Sheets that contain sulfur: density of states near the Fermi level, mean nearest-neighbour distance and energy above the bulk

Calculations with CP2K at the rev-vdW-DF2 level have now been completed for 16 sheets that contain sulfur, and the table gives their density of states near the Fermi level, mean nearest-neighbour distance and energy above the bulk.

```
crystal,form,DOS within 0.2 eV of the Fermi level (states/eV per atom),mean nearest-neighbour distance (Å),energy above the bulk (J/m²)
ReTeS,2 layers,0.87,2.52,0.5
ReMoS4,3 layers,0.49,2.39,0.5
ReW2MoS8,2 layers,0.50,2.41,0.5
NbS2,4 layers,0.86,2.48,0.5
TaWS4,3 layers,0.39,2.43,0.5
NbWTe2S2,single layer,0.77,2.55,0.5
ReMoSe2S2,2 layers,0.46,2.44,0.5
Ta2PdS6,single layer,0.14,2.41,0.4
SnTeS,2 layers,0.43,2.79,0.4
TaNbSe2S2,single layer,0.71,2.51,0.4
TaSnS4,2 layers,0.40,2.48,0.4
HfTeS,4 layers,0.13,2.66,0.4
HfSnSeS3,single layer,0.13,2.58,0.4
W2Te3S,2 layers,0.20,2.58,0.3
TaSnSe2S2,single layer,0.36,2.53,0.3
ZrSnSe2S2,single layer,0.18,2.64,0.3
```

- Taking the 3 crystals that contain niobium separately, their mean density of states near the Fermi level is 0.78 states/eV per atom, and that of the others 0.36 states/eV per atom.
- Where the energy above the bulk is higher, the density of states near the Fermi level is usually higher too.
- The trend does not hold for TaWS4 and TaNbSe2S2. Although TaWS4 has the higher energy above the bulk (0.5 J/m² against 0.4 J/m²), its density of states near the Fermi level is lower: 0.39 states/eV per atom against 0.71 states/eV per atom.
- One more exception appears for HfTeS and TaSnSe2S2. Even though HfTeS has the higher energy above the bulk, 0.4 J/m² versus 0.3 J/m² for TaSnSe2S2, the density of states near the Fermi level of HfTeS is lower, with 0.13 states/eV per atom versus 0.36 states/eV per atom.